Table of band gap on the k-point mesh and maximum atomic spin moment: crystals that contain cobalt

This table collects 7 crystals that contain cobalt. Their band gap on the k-point mesh and maximum atomic spin moment were calculated with VASP at the r2SCAN level. The geometries going into these calculations come from a prior relaxation with PBE+U. Zero stands for any gap under 0.1 eV. Unlike the other columns, the mean atomic mass is worked out from the formula alone.

| crystal | structure | mean atomic mass (u) | gap on the k-point mesh (eV) | max. spin moment of an atom (μB) |
|---|---|---|---|---|
| CsV2CoO7 | P2/c | 36.88 | 1.48 | 0.0 |
| Co3Ni2AgO8 | R3m | 37.86 | 0.00 | 1.6 |
| Sr2CoO3F | P4/nmm | 43.02 | 0.66 | 2.7 |
| Nb4Co3O12F2 | R-3m | 37.07 | 1.84 | 2.8 |
| VCoPb2O6 | C2/m | 62.03 | 0.53 | 2.9 |
| Cs4Fe3CoF12 | R-3m | 49.30 | 0.00 | 3.8 |
| MnCoP2O7 | C2 | 26.16 | 1.92 | 4.6 |

The mean atomic mass mostly runs against the band gap on the k-point mesh: when the band gap on the k-point mesh is larger, the mean atomic mass is usually lower. One exception is VCoPb2O6. Its band gap on the k-point mesh is larger than that of Co3Ni2AgO8 (0.53 eV against 0.00 eV), yet its mean atomic mass is higher (62.03 u against 37.86 u).